**Calculated Poisson's ratio and elastic constant C33 of crystals of space group R3m**

Each row is one of 11 crystals of space group R3m. The columns give the Poisson's ratio and elastic constant C33. These were calculated in UPET with PET-MAD-S 1.6.

```
crystal,Poisson's ratio,C33 (GPa)
SrHfBiSb,0.24,83
Ga5Sb3P2,0.25,125
TiTa3C3,0.26,433
Al2SbAs,0.27,118
Al5Sb3P2,0.27,123
Al3In2As2P3,0.27,136
Al2GaIn2As5,0.28,124
AlIn3Sb2As2,0.29,101
In5Sb3P2,0.30,94
K3Li3AsP,0.35,38
CoCuSeO,0.36,370
```

The largest value of the Poisson's ratio is 0.36, for CoCuSeO. The smallest is 0.24, for SrHfBiSb. The elastic constant C33 and the Poisson's ratio show no clear relation in this table. The 6 crystals that contain antimony have a mean Poisson's ratio of 0.27. The others have a mean of 0.30.